# Calculated maximum zone-centre phonon frequency without LO shift and transverse speed of sound for crystals of space group P3m1 that contain germanium

We ran PET-OMat-S calculations in UPET for 11 crystals of space group P3m1 that contain germanium. The table shows the resulting maximum zone-centre phonon frequency without LO shift and transverse speed of sound.

```json
[
  {"crystal": "Si7GeC8", "max. phonon at Γ, no LO shift (cm⁻¹)": 904, "transverse speed of sound (km/s)": 7.08},
  {"crystal": "Si4GeSn2C5", "max. phonon at Γ, no LO shift (cm⁻¹)": 828, "transverse speed of sound (km/s)": 4.06},
  {"crystal": "Si5Ge5C2", "max. phonon at Γ, no LO shift (cm⁻¹)": 812, "transverse speed of sound (km/s)": 3.51},
  {"crystal": "Si14GeC", "max. phonon at Γ, no LO shift (cm⁻¹)": 708, "transverse speed of sound (km/s)": 4.72},
  {"crystal": "Si3Ge2PbC2", "max. phonon at Γ, no LO shift (cm⁻¹)": 705, "transverse speed of sound (km/s)": 3.11},
  {"crystal": "CdGePN", "max. phonon at Γ, no LO shift (cm⁻¹)": 685, "transverse speed of sound (km/s)": 2.67},
  {"crystal": "Ge7C", "max. phonon at Γ, no LO shift (cm⁻¹)": 574, "transverse speed of sound (km/s)": 2.90},
  {"crystal": "Ni7Si2Ge2", "max. phonon at Γ, no LO shift (cm⁻¹)": 384, "transverse speed of sound (km/s)": 2.32},
  {"crystal": "Si2Ge3Pb", "max. phonon at Γ, no LO shift (cm⁻¹)": 366, "transverse speed of sound (km/s)": 2.35},
  {"crystal": "Ge2Sn3Pb", "max. phonon at Γ, no LO shift (cm⁻¹)": 195, "transverse speed of sound (km/s)": 1.67},
  {"crystal": "GeSn2Pb3", "max. phonon at Γ, no LO shift (cm⁻¹)": 185, "transverse speed of sound (km/s)": 1.27}
]
```

Compare the transverse speed of sound and maximum zone-centre phonon frequency without LO shift columns. Mostly, where the transverse speed of sound is higher, the maximum zone-centre phonon frequency without LO shift is higher too. The trend is not strict. For Si14GeC the transverse speed of sound is 4.72 km/s, for Si4GeSn2C5 it is 4.06 km/s. So Si14GeC has the higher transverse speed of sound. But the maximum zone-centre phonon frequency without LO shift of Si14GeC (708 cm⁻¹) is lower than that of Si4GeSn2C5 (828 cm⁻¹). Of the crystals listed, 6 contain carbon. Their maximum zone-centre phonon frequency without LO shift averages 755 cm⁻¹, against 363 cm⁻¹ for the others.

Some of these crystals are known only on paper. These calculations do not tell us which ones can be made.